## Calculated values of volume per atom, lattice parameter c and formation energy for a set of crystals of space group P31m

We ran PBEsol+D3 calculations in SIESTA for 9 crystals of space group P31m, and the table shows the resulting volume per atom, lattice parameter c and formation energy. Mean atomic masses are taken from the formulas and are not part of the calculated output.

| crystal | mean atomic mass (u) | volume per atom (Å³) | c (Å) | formation energy (eV/atom) |
|---|---|---|---|---|
| Al5InN6 | 27.8 | 11.144 | 5.11 | -1.430 |
| Al2Ga3InN6 | 38.5 | 11.613 | 5.20 | -0.999 |
| AlGa3In2N6 | 45.8 | 12.468 | 5.34 | -0.719 |
| Al5InP6 | 36.3 | 21.205 | 6.43 | -0.499 |
| ZnCd5SeS5 | 72.2 | 23.829 | 6.65 | -0.695 |
| Al5InAs6 | 58.3 | 23.735 | 6.67 | -0.407 |
| Cd6SeS5 | 76.1 | 24.725 | 6.69 | -0.691 |
| Cd5HgSeS5 | 83.5 | 24.849 | 6.69 | -0.623 |
| Al5InSb6 | 81.7 | 29.974 | 7.22 | -0.103 |

Of all entries, Al5InN6 has the smallest lattice parameter c and Al5InSb6 the largest, at 5.11 Å and 7.22 Å respectively. On the whole, lattice parameter c and volume per atom rise together here: a larger lattice parameter c usually comes with a larger volume per atom. One exception is Al5InAs6. Its lattice parameter c is larger than that of ZnCd5SeS5 (6.67 Å against 6.65 Å), yet its volume per atom is smaller (23.735 Å³ against 23.829 Å³).

These calculations cover properties, not whether a crystal can be made, and some of the crystals listed are purely hypothetical.